The table below collects the density of states near the Fermi level, lattice parameter a and Fermi velocity for 10 crystals with the rock-salt structure, computed with AM05 in VASP. Keep in mind that the mean atomic mass is not an output of the calculations, because the formula fixes it.

```
crystal  DOS within 0.2 eV of the Fermi level (states/eV per atom)  mean atomic mass (u)  a (Å)  mean Fermi velocity (×10⁵ m/s)
YBi                                                           0.15                   149   6.24                           7.489
ZnS                                                           0.23                    49   5.02                           3.597
TaN                                                           0.41                    97   4.37                           9.738
YS                                                            0.44                    60   5.46                           8.923
YSe                                                           0.50                    84   5.69                           8.478
GaP                                                           0.53                    50   5.08                           8.344
LaS                                                           0.55                    85   5.81                           7.252
GaSb                                                          0.55                    96   5.69                          11.759
MnN                                                           0.61                    34   4.04                           5.049
VN                                                            0.83                    32   4.08                           4.480
```

Most of the time, the crystal with the higher mean atomic mass is also the one with the larger lattice parameter a. Take TaN and YS, though. The mean atomic mass of TaN is higher, 97 u to 60 u, but its lattice parameter a, at 4.37 Å, is smaller than the 5.46 Å of YS. The 3 crystals that contain nitrogen have a mean lattice parameter a of 4.16 Å, and the rest a mean of 5.57 Å.